For 8 crystals that contain arsenic, the formation energy, density and mean nearest-neighbour distance were calculated with PBE using SIESTA, and the results are collected in the table below. The mean atomic mass in the table is not a calculated result but follows directly from the chemical formula.

```
crystal       structure  formation energy (eV/atom)  density (g/cm³)  mean nearest-neighbour distance (Å)  mean atomic mass (u)
AlGaAsN           P-6m2                      0.1968              4.4                                2.308                    46
Al5SbAs3P3           Cm                     -0.3683              3.4                                2.443                    48
AlIn6As5N2           Cm                     -0.1318              5.4                                2.394                    80
Al3Ga4As4P3         R3m                     -0.4562              3.9                                2.431                    54
Hg6As3P            R-3m                      0.2260              9.0                                2.726                   146
Al4GaIn2As6P         Cm                     -0.4174              4.2                                2.486                    63
ZnSnAsP             R3m                     -0.0644              4.8                                2.510                    72
Al3GaIn2As6        P3m1                     -0.3679              4.5                                2.524                    69
```

- There is a broad tendency for a higher mean atomic mass to go with a higher density.
- Compare Al3Ga4As4P3 with AlGaAsN: the former has the higher mean atomic mass, at 54 u against 46 u, but its density of 3.9 g/cm³ is lower than the 4.4 g/cm³ of AlGaAsN.
- Since the atoms of Al3Ga4As4P3 take up more room (22.740 Å³ per atom against 17.628 Å³ for AlGaAsN), Al3Ga4As4P3 ends up less dense than AlGaAsN, even with heavier atoms.
- Of the crystals listed, Hg6As3P has the highest density (9.0 g/cm³) and Al5SbAs3P3 the lowest (3.4 g/cm³).